For this exercise we take 10 antimony-doped crystals that contain oxygen and tabulate their maximum atomic spin moment, change in volume per atom, distance to the site's neighbours and maximum gap near the Fermi level, values that were calculated with PBEsol using Quantum ESPRESSO 7.5.

```
crystal    crystal structure                      defect  max. spin moment of an atom (μB)  change in volume (%)  mean distance to neighbours (Å)  max. gap near the Fermi level (eV)
ZrHfTi2O8                 Pm  Sb-doped, cell of 24 atoms                              0.14                 0.867                             2.06                                1.94
HfTiO4                Pmn2_1  Sb-doped, cell of 24 atoms                              0.14                 0.871                             2.06                                1.98
TiMnO3                   R-3  Sb-doped, cell of 40 atoms                              3.82                 2.252                             2.15                                0.47
Na2GeO3               Cmc2_1  Sb-doped, cell of 36 atoms                              0.17                 2.549                             1.99                                1.78
Y2Si2O7                 C2/m  Sb-doped, cell of 33 atoms                              0.20                 2.567                             1.96                                2.57
SiO2                    Fddd  Sb-doped, cell of 36 atoms                              0.19                 2.643                             1.97                                3.61
La2SiO5               P2_1/c  Sb-doped, cell of 32 atoms                              0.24                 2.976                             1.97                                2.25
Cu2GeO4             I4_1/amd  Sb-doped, cell of 28 atoms                              0.53                 3.132                             2.20                                0.32
ScTaSi2O8              I-4m2  Sb-doped, cell of 36 atoms                              0.13                 4.118                             1.93                                2.61
GeO2                P4_12_12  Sb-doped, cell of 24 atoms                              0.21                 5.355                             1.99                                1.56
```

The distance to the site's neighbours ranges from 1.93 Å for Sb-doped ScTaSi2O8 up to 2.20 Å for Sb-doped Cu2GeO4. The maximum gap near the Fermi level and the distance to the site's neighbours tend to move in opposite directions: where the maximum gap near the Fermi level is larger, the distance to the site's neighbours is usually smaller. One exception is Sb-doped ZrHfTi2O8 compared with Sb-doped GeO2. Its maximum gap near the Fermi level of 1.94 eV exceeds the 1.56 eV of Sb-doped GeO2, while its distance to the site's neighbours of 2.06 Å is larger than the 1.99 Å of Sb-doped GeO2. A second exception appears when Sb-doped HfTiO4 is compared with Sb-doped Na2GeO3. Sb-doped HfTiO4 has the larger maximum gap near the Fermi level (1.98 eV against 1.78 eV), yet its distance to the site's neighbours of 2.06 Å is larger than the 1.99 Å found for Sb-doped Na2GeO3. Among the crystals, 4 contain silicon. Their mean distance to the site's neighbours is 1.96 Å, against 2.08 Å for the others.